Here you will find 7 crystals that contain mercury together with their minimum optical phonon frequency, elastic constant C13 and Young's modulus. Every value comes from a PBEsol calculation run in VASP.

| crystal | min. optical phonon at Γ (cm⁻¹) | C13 (GPa) | Young's modulus (GPa) |
|---|---|---|---|
| MgHgSn2As4 (I-4) | 34.13 | 43.42 | 58.0 |
| Mg2HgSeS2 (P3m1) | 32.05 | 38.03 | 44.0 |
| GaHgSbS (R3m) | 28.21 | 32.18 | 62.6 |
| HgS (wurtzite) | 24.67 | 43.65 | 43.5 |
| ZnHg2Se3 (P3m1) | 20.29 | 39.39 | 46.2 |
| MgHgTe2 (P6_3mc) | 15.31 | 26.27 | 33.3 |
| Hg4TeS3 (P-4m2) | 13.77 | 48.48 | 36.2 |

There is a general trend in the table for the Young's modulus to be higher where the minimum optical phonon frequency is higher. One exception is MgHgSn2As4. Its minimum optical phonon frequency is higher than that of GaHgSbS (34.13 cm⁻¹ against 28.21 cm⁻¹), yet its Young's modulus is lower (58.0 GPa against 62.6 GPa). The highest minimum optical phonon frequency in this set belongs to MgHgSn2As4 (34.13 cm⁻¹). The lowest belongs to Hg4TeS3 (13.77 cm⁻¹).

Not all of these crystals are necessarily makeable, and calculations like these cannot settle that. Some exist only on paper.